The table lists the electron affinity and effective hole mass of 6 single layers, calculated with LAK in VASP. Structural relaxation had been carried out beforehand with PBE.

| crystal | electron affinity (eV) | hole mass (mₑ) |
|---|---|---|
| ZrHf2TiS8 | 5.61 | 0.272 |
| ZrTiPt2S8 | 5.38 | 0.657 |
| BiSbSeS2 | 4.84 | 1.373 |
| BiSbSe3 | 4.69 | 1.174 |
| Bi3Sb3Se8S | 4.68 | 1.120 |
| B2PN | 2.93 | 0.298 |

Comparing the electron affinity with the effective hole mass for these crystals gives no clear relation. Separating the 3 crystals that contain selenium from the others gives mean effective hole masses of 1.222 mₑ and 0.409 mₑ, respectively.